### Crystals of four elements: computed band gap and effective hole mass

For 6 crystals of four elements, the band gap and effective hole mass were obtained from r2SCAN calculations carried out in GPAW 26.7.0, and the results are compiled below.

```
crystal	structure	band gap (eV)	hole mass (mₑ)
CdGe2SnO7	C2	2.59	2.267
Rb2Pt3Se2S2	Fmm2	1.43	0.923
Al2B4PN5	C222	2.54	0.674
Be3Cd3SeS5	P3m1	2.10	0.615
Al6Sb2As3P	Pm	1.10	0.260
Al2Ga2InSb5	Cm	0.86	0.124
```

The largest band gap is found for CdGe2SnO7 (2.59 eV), the smallest for Al2Ga2InSb5 (0.86 eV). A larger band gap is generally accompanied by a larger effective hole mass, although the trend is not strict. An exception is provided by Al2B4PN5 and Rb2Pt3Se2S2: Al2B4PN5 has the larger band gap (2.54 eV against 1.43 eV), yet its effective hole mass is smaller (0.674 mₑ against 0.923 mₑ). A close match in band gap between CdGe2SnO7 (2.59 eV) and Al2B4PN5 (2.54 eV) is not reflected in the effective hole mass, which amounts to 2.267 mₑ and 0.674 mₑ, respectively.

Whether all of these crystals can be synthesised is not established by calculations of this kind, and some are known only in theory.